Calculated Young's modulus and transverse speed of sound for crystals of three elements

This table holds calculated values of Young's modulus and transverse speed of sound for 12 crystals of three elements. The calculations used EAM and were run in LAMMPS. The mean atomic mass listed here is derived from the formula rather than calculated.

```
crystal    structure  Young's modulus (GPa)  transverse speed of sound (km/s)  mean atomic mass (u)
Co2Ni3Cu3      P-4m2                  187.8                             2.842                    61
TaW3Mo2         Amm2                  332.8                             2.840                   154
Co4Ni3Cu5       Pmm2                  165.8                             2.679                    61
FeNi2Cu          R3m                  158.6                             2.633                    59
FeCo2Ni         Cmmm                  152.6                             2.563                    58
AlCo2Cu         P3m1                   96.5                             2.284                    52
Co3Ni3Pt2       C2/m                  170.4                             2.182                    93
AlCoPt2          R3m                  165.2                             2.091                   119
Ta8Ni3Pt        P422                  140.6                             1.812                   152
Ni2AgAu         C2/m                  100.9                             1.736                   106
CoCu3Pt3        Imm2                  127.0                             1.735                   119
TiAu3Pt5        Imm2                   96.5                             1.345                   179
```

As the transverse speed of sound grows, the Young's modulus tends to grow with it, though not in every case. An exception appears between FeNi2Cu (transverse speed of sound 2.633 km/s, Young's modulus 158.6 GPa) and Co3Ni3Pt2 (transverse speed of sound 2.182 km/s, Young's modulus 170.4 GPa). The transverse speed of sound is higher for FeNi2Cu, but its Young's modulus is lower. A further exception is AlCo2Cu: its transverse speed of sound of 2.284 km/s is higher than the 1.812 km/s of Ta8Ni3Pt, yet its Young's modulus (96.5 GPa) is lower than that of Ta8Ni3Pt (140.6 GPa). A similar transverse speed of sound does not guarantee a similar Young's modulus. Co2Ni3Cu3 and TaW3Mo2 have transverse speeds of sound of 2.842 km/s and 2.840 km/s but Young's moduli of 187.8 GPa and 332.8 GPa.